## Crystals that contain silicon: mean nearest-neighbour distance and density

For this report, 16 crystals that contain silicon were studied. Their mean nearest-neighbour distance and density, as calculated with PBE in CP2K, are shown in the table. The mean atomic mass is included for comparison. It is found from the formula rather than from the calculations.

| crystal | mean nearest-neighbour distance (Å) | density (g/cm³) | mean atomic mass (u) |
|---|---|---|---|
| Si3Ge3N8 (Pm) | 1.775 | 4.2 | 29.6 |
| Si3P4 (I-43d) | 2.282 | 2.6 | 29.7 |
| YNbSi2O8 (I-4) | 1.750 | 4.9 | 30.5 |
| ZrSiO4 (I-4m2) | 1.848 | 4.3 | 30.6 |
| SiGeSn2O8 (Cmm2) | 1.896 | 6.0 | 38.8 |
| Ti2V2Si3Ge (Pmm2) | 2.517 | 5.1 | 44.3 |
| Fe4Si3Ge (R3) | 2.305 | 6.9 | 47.5 |
| NiMoSi2 (Pmn2_1) | 2.383 | 6.8 | 52.7 |
| ZnNi3Si (Pm-3m) | 2.274 | 6.0 | 53.9 |
| TiTaSi4 (P2/c) | 2.539 | 6.5 | 56.9 |
| TiTaSi4 (P2_1/m) | 2.514 | 6.4 | 56.9 |
| ZrNbSi2 (Pmc2_1) | 2.554 | 6.0 | 60.1 |
| PtSi2SnC2 (Imm2) | 2.009 | 7.6 | 65.7 |
| Ta3Si5 (Pmmm) | 2.563 | 9.2 | 85.4 |
| HfNiIr2Si4 (Pm) | 2.387 | 10.3 | 91.7 |
| WSi (CsCl type) | 2.643 | 12.4 | 106.0 |

The mean nearest-neighbour distance ranges from 1.750 Å for YNbSi2O8 up to 2.643 Å for WSi. On the whole, the mean atomic mass tends to be higher where the mean nearest-neighbour distance is larger. An exception is Ti2V2Si3Ge: its mean nearest-neighbour distance is larger than that of PtSi2SnC2 (2.517 Å against 2.009 Å), yet its mean atomic mass is lower (44.3 u against 65.7 u). The mean atomic mass of NiMoSi2 is 52.7 u and that of HfNiIr2Si4 is 91.7 u, a clear difference, even though their mean nearest-neighbour distance is nearly the same (2.383 Å and 2.387 Å).